Computed maximum atomic spin moment and distance to the site's neighbours for point defects in crystals that contain oxygen

The entries in the table are the maximum atomic spin moment and distance to the site's neighbours of 9 point defects in crystals that contain oxygen, computed with r2SCAN in the unnamed code.

| crystal | crystal structure | defect | max. spin moment of an atom (μB) | mean distance to neighbours (Å) |
|---|---|---|---|---|
| GdBi2ClO4 | P4/mmm | 12.5% Sn, −3% biaxial strain in the (001) plane | 6.9 | 2.085 |
| SrSnO3 | Pnma | 25% In | 0.1 | 2.136 |
| MgZn2O3 | P3m1 | Ag-doped, cell of 48 atoms | 0.3 | 2.197 |
| Al2O3 | Pbcn | Er-doped, cell of 40 atoms | 2.9 | 2.202 |
| Y2O3 | Ia-3 | Au-doped, cell of 40 atoms | 0.8 | 2.272 |
| SrCaO4 | C2 | La-doped, cell of 54 atoms | 0.5 | 2.483 |
| BiFeO3 | R3c | K-doped, cell of 40 atoms | 3.8 | 2.703 |
| SrTiO3 | I4/mcm | Ru-doped, cell of 40 atoms | 3.0 | 2.733 |
| BaWO4 | I4_1/a | Cs-doped, cell of 24 atoms | 0.1 | 2.954 |

Between the maximum atomic spin moment and the distance to the site's neighbours there is no clear relation in this table. The distance to the site's neighbours ranges from 2.085 Å for GdBi2ClO4 with 12.5% Sn to 2.954 Å for Cs-doped BaWO4.